# Values of electron affinity and band gap for films that contain niobium

Values of electron affinity and band gap are given for 10 films that contain niobium. They were obtained from PBEsol calculations run in CP2K 2026.2. All calculations use structures previously relaxed with r2SCAN.

```
crystal         crystal structure    film  electron affinity (eV)  band gap (eV)
LiNbO3(11-20)                 R3c   5.1 Å                    2.80           3.60
NbAlO4(001)                  C2/m   6.2 Å                    3.26           3.63
YNbO4(001)                   P2/c   7.9 Å                    3.77           3.57
TaNbO5(010)                P2_1/m   3.8 Å                    4.14           2.68
ScNbO4(001)                  P2/c   5.1 Å                    4.16           2.78
NbSi3C4(11-20)                R3m   6.3 Å                    4.31           0.25
Nb2O5(010)                   Pmmn  12.9 Å                    4.61           1.28
NbVO5(010)                     Cm   5.5 Å                    4.93           1.82
MgTaNbO6(100)             P-42_1m   9.5 Å                    5.20           2.83
NbNiO4(001)                  P2/c   9.9 Å                    6.96           0.26
```

A larger band gap mostly goes with a smaller electron affinity in these crystals. An exception is MgTaNbO6(100): its band gap is larger than that of NbSi3C4(11-20) (2.83 eV against 0.25 eV), yet its electron affinity is larger (5.20 eV against 4.31 eV).